### Calculated density of states near the Fermi level and work function for films that contain silicon

The table lists the density of states near the Fermi level and work function of 11 films that contain silicon, calculated with LDA in SIESTA. These calculations use structures previously relaxed with PBEsol.

| crystal | crystal structure | film | DOS within 0.2 eV of the Fermi level (states/eV per atom) | work function (eV) |
|---|---|---|---|---|
| WSi2(101) | I4/mmm | 14.8 Å | 0.367 | 5.1 |
| TiMoSi4(001) | P2/c | 8.9 Å | 0.580 | 4.8 |
| Mn2Co2SiGe(11-20) | P-6m2 | 4.0 Å | 1.091 | 4.8 |
| NiPdSi2(010) | Pmc2_1 | 17.5 Å | 0.407 | 4.5 |
| W2Si3Ge(010) | Amm2 | 6.9 Å | 0.666 | 4.5 |
| TaSi2C3(11-20) | P3m1 | 9.5 Å | 0.195 | 4.3 |
| HfTiSi2Ge2(100) | C2 | 8.7 Å | 0.484 | 4.2 |
| Nb2SiAsP2(100) | – | 8 Å, Si at the surface | 0.455 | 4.1 |
| TiSiGe(001) | C2/c | 10.8 Å | 0.646 | 4.0 |
| Ca5Si2C3O5(100) | – | 9 Å, Si at the surface | 0.552 | 4.0 |
| HfSi(100) | Pnma | 13.7 Å | 0.446 | 2.6 |

The table shows no clear relation between the density of states near the Fermi level and the work function. WSi2(101) tops the table in work function with 5.1 eV. HfSi(100) sits at the bottom with 2.6 eV.